### Computed volume per atom, density and formation energy of selected crystals that contain oxygen

Listed here are the volume per atom, density and formation energy of 9 crystals that contain oxygen, as obtained from PBE calculations run in VASP 6.6.1. The mean atomic mass in the table is not a result of the calculations. It follows directly from the formula.

\begin{tabular}{lrrrr}
\hline
crystal & volume per atom (Å³) & density (g/cm³) & formation energy (eV/atom) & mean atomic mass (u) \\
\hline
HfTiSn2O8 (P3m1) & 28.571 & 2.9 & -2.235 & 49.31 \\
Bi4AsBrO4 (C2/m) & 20.089 & 8.7 & -0.909 & 105.47 \\
InCuO (P4\_222) & 18.606 & 5.8 & -0.440 & 64.79 \\
Ba2SO5 (C2/m) & 18.429 & 4.4 & -2.335 & 48.34 \\
Na4IrO4 (I4/m) & 13.950 & 4.6 & -1.277 & 38.69 \\
TaV2SbO10 (Pm) & 13.270 & 5.0 & -2.136 & 40.33 \\
MgCr2P2O10 (P1) & 11.302 & 3.4 & -2.189 & 23.35 \\
AlGaCu2O4 (P-6m2) & 10.842 & 5.5 & -1.689 & 35.97 \\
Mn3Co2O5 (R-3m) & 10.128 & 5.9 & -1.008 & 36.27 \\
\hline
\end{tabular}

If one sorts the crystals by density, the formation energy mostly increases along with it: a higher density tends to come with a higher formation energy. One exception is Bi4AsBrO4. Its density is higher than that of InCuO (8.7 g/cm³ against 5.8 g/cm³), and still its formation energy, at −0.909 eV/atom, is lower than that of InCuO, at −0.440 eV/atom.